Table of density of states near the Fermi level and distance to the site's neighbours for point defects in crystals that contain copper

The table lists density of states near the Fermi level and distance to the site's neighbours for 9 point defects in crystals that contain copper, calculated with PBEsol in VASP 6.6.1.

```
crystal    crystal structure                                             defect  DOS within 0.4 eV of the Fermi level (states/eV per atom)  mean distance to neighbours (Å)
SrCu2O3                 Cmmm                                            8.33% N                                                       0.34                           1.8798
CuS                 P6_3/mmc                                            5.56% N                                                       0.33                           1.8960
Ba2YCu3O8             P4/mmm                                            6.25% S                                                       0.55                           2.1513
CdCuSe2                  R3m                                           12.5% Cl                                                       0.50                           2.5832
Ta2Cu3                I4/mmm                         Ni-doped, cell of 25 atoms                                                       0.77                           2.6351
Al2CuRu                 Cmme                         Co-doped, cell of 32 atoms                                                       0.54                           2.6438
Al7Cu                   C2/m  14.3% Si, −3.6% biaxial strain in the (001) plane                                                       0.37                           2.7463
Ti3Cu             Cu3Au type                         Ta-doped, cell of 32 atoms                                                       1.42                           2.7816
Al5CuAg4               P-6m2                                           8.33% Cd                                                       0.28                           2.8836
```

- Of all entries, Al5CuAg4 with 8.33% Cd has the largest distance to the site's neighbours, at 2.8836 Å, and SrCu2O3 with 8.33% N the smallest, at 1.8798 Å.
- No clear link between the density of states near the Fermi level and the distance to the site's neighbours appears here.
- Averaged over the 3 crystals that contain aluminium, the distance to the site's neighbours is 2.7579 Å. For the rest it is 2.3212 Å.